### Band gap and lattice parameter a across crystals with the antifluorite structure

Take 7 crystals with the antifluorite structure. Their band gap and lattice parameter a were worked out with LDA in VASP 6.6.1, and that is what the table shows.

```
crystal  band gap (eV)  a (Å)
Li2S               3.1   5.56
Al2Cu              0.0   5.68
Al2Au              0.0   5.96
Na2S               2.5   6.39
In2Au              0.0   6.47
Mg2Sn              0.0   6.65
K2S                2.3   7.20
```

Of all the crystals here, the lattice parameter a is largest for K2S (7.20 Å) and smallest for Li2S (5.56 Å). Knowing the band gap of a crystal here doesn't tell you much about its lattice parameter a, since the two aren't related in any obvious way. Take Li2S 5.56 Å, Na2S 6.39 Å, K2S 7.20 Å: only one element changes, down its group, and the lattice parameter a climbs steadily along the way.